## Results for crystals that contain bromine: static permittivity, heat capacity at 300 K and Grüneisen parameter

This table contains 8 crystals that contain bromine. Their static permittivity, heat capacity at 300 K and Grüneisen parameter were not taken from experiment but calculated with PBEsol in Quantum ESPRESSO 7.5.

```
crystal    structure  static relative permittivity  isobaric heat capacity at 300 K (J/(K·mol of atoms))  Grüneisen parameter at 300 K
LiBr       rock salt                            13                                                    25                           1.9
Rb4BrCl3       Pm-3m                             6                                                    26                           1.7
RbBr       rock salt                             5                                                    26                           1.6
LiAg3Br4       Pm-3m                            20                                                    26                           2.4
KBr        rock salt                             5                                                    26                           1.6
Sr2H2BrCl       P4mm                             9                                                    19                           1.6
BaBr2           Pnma                            11                                                    26                           1.9
K2IBr         P4/mmm                             6                                                    26                           1.7
```

The Grüneisen parameter and the static permittivity largely increase together: the higher the static permittivity, the larger the Grüneisen parameter in most cases. Against this tendency, the Grüneisen parameter of Sr2H2BrCl (1.6) is smaller than that of Rb4BrCl3 (1.7), even though the static permittivity of Sr2H2BrCl (9) is higher than that of Rb4BrCl3 (6).